### Crystals of space group C2: band gaps

For 16 crystals of space group C2 we computed the band gaps with PBE in CP2K, and the results are collected in the table. Before these calculations, the structures had already been relaxed with LDA. Unlike the other columns, the mean atomic mass needs no calculation. It follows from the formula.

```
crystal      mean atomic mass (u)  band gap (eV)
Ta2Nb2Bi3As                   156           0.00
Nb4AsP3                        67           0.00
HfTiSi3Ge                      64           0.00
Ta2Nb2AsN3                     83           0.00
Cu2SeO                         56           0.00
Ta2Nb2AsP3                     89           0.00
Mg5CdTe6                       83           0.39
CdHg5Te6                      157           0.39
LaNb2AlO8                      40           3.12
LaScNb2O8                      41           3.26
LaYNb2O8                       45           3.53
Si2SnO6                        30           3.58
Li2TaNbO6                      38           3.80
YScTa2O8                       52           3.83
LuYTa2O8                       63           4.00
Si3GeO8                        24           5.02
```

The mean atomic mass and the band gap broadly run against each other here. Where the mean atomic mass is higher, the band gap is mostly smaller. The tendency does not hold for LuYTa2O8 and LaNb2AlO8. The mean atomic mass of LuYTa2O8 is higher, 63 u compared with 40 u, but its band gap, 4.00 eV, is larger than that of LaNb2AlO8, 3.12 eV. The mean atomic mass of HfTiSi3Ge (64 u) is very close to that of LuYTa2O8 (63 u), while the band gap is clearly different: 0.00 eV for HfTiSi3Ge and 4.00 eV for LuYTa2O8. The 9 crystals that contain oxygen have a mean band gap of 3.35 eV, the others one of 0.11 eV.